Table of electron affinity and band gap for films with (010) faces

Listed below are 12 films with (010) faces with their electron affinity and band gap. The values were calculated in VASP at the RPBE level. The crystal structures had been relaxed with PBEsol before these calculations.

```
crystal        crystal structure    film  electron affinity (eV)  band gap (eV)
ScAlGaN3(010)               Imm2   6.5 Å                    2.31            2.0
Pb6SeS5(010)                C2/m  12.6 Å                    3.26            1.1
Nb2O5(010)                  Pmmn  12.9 Å                    4.35            1.3
YTaO4(010)                P2_1/c   4.9 Å                    3.02            4.5
HfO2(010)                 P2_1/c   7.8 Å                    1.81            1.7
CaH2(010)                   Pnma   3.5 Å                    1.55            3.5
Ge2SeS(010)                   Cm   7.7 Å                    3.90            0.9
Mg3ZnO4(010)                C2/m   6.0 Å                    3.03            1.6
Ta2O5(010)                  Cmmm  13.0 Å                    4.44            1.0
PbF2(010)                   Pnma   9.6 Å                    1.66            4.2
Ta3N5(010)                  Cmcm  10.2 Å                    4.63            1.4
PtI2(010)                 P2_1/c   8.5 Å                    4.75            0.6
```

The band gap ranged from 0.6 eV for PtI2(010) to 4.5 eV for YTaO4(010). Where the band gap was larger, the electron affinity was usually smaller.

Ta3N5(010) and Ge2SeS(010) went against this. With a band gap of 1.4 eV, Ta3N5(010) exceeded Ge2SeS(010), at 0.9 eV, yet the electron affinity of Ta3N5(010) was 4.63 eV and thus larger than the 3.90 eV of Ge2SeS(010). The values for YTaO4(010) and HfO2(010) did not follow the tendency either. The band gap was 4.5 eV for YTaO4(010) and 1.7 eV for HfO2(010), so it was larger for YTaO4(010), and yet the electron affinity of YTaO4(010), at 3.02 eV, was larger than the 1.81 eV of HfO2(010).